# Computed change in volume per atom and distance to the site's neighbours for a set of point defects in crystals that contain molybdenum

Each row gives the calculated change in volume per atom and distance to the site's neighbours for one of 14 point defects in crystals that contain molybdenum. The calculations used PBE, run in VASP.

| crystal | crystal structure | defect | change in volume (%) | mean distance to neighbours (Å) |
|---|---|---|---|---|
| Ti2WMoSi4 | Pmm2 | 6.25% Sb | 2.119 | 2.88 |
| MoSi | P2_13 | 25% Ga | 2.430 | 2.83 |
| Nb2W3Mo2 | Fmm2 | 12.5% Ta | 0.428 | 2.77 |
| TiAl5CoMo | P4/mmm | V-doped, cell of 32 atoms | -0.192 | 2.77 |
| W3Mo | R-3m | 12.5% Cr, +1% biaxial strain in the (0001) plane | -0.511 | 2.74 |
| WMo2Si6 | C222 | 12.5% Ta | 0.663 | 2.65 |
| ReMoTe2S2 | Imm2 | 12.5% As | 0.234 | 2.50 |
| MoSi4C5 | P3m1 | As-doped, cell of 40 atoms | 3.245 | 2.41 |
| HfMoC | P3m1 | O-doped, cell of 27 atoms | -0.048 | 2.25 |
| WMoSiC | Pmm2 | 12.5% N, +0.5% biaxial strain in the (100) plane | -0.207 | 2.24 |
| TiMoN | I-4m2 | 25% C, +0.8% biaxial strain in the (001) plane | 2.314 | 2.11 |
| MoSiC2 | P3m1 | 12.5% Ga | 1.310 | 2.02 |
| WMoO6 | P4cc | Nb-doped, cell of 32 atoms | 3.162 | 1.94 |
| W3MoO12 | P4 | V-doped, cell of 32 atoms | 1.126 | 1.85 |

The distance to the site's neighbours ranges from 1.85 Å for V-doped W3MoO12 to 2.88 Å for Ti2WMoSi4 with 6.25% Sb. No clear relation between change in volume per atom and distance to the site's neighbours is apparent in this table.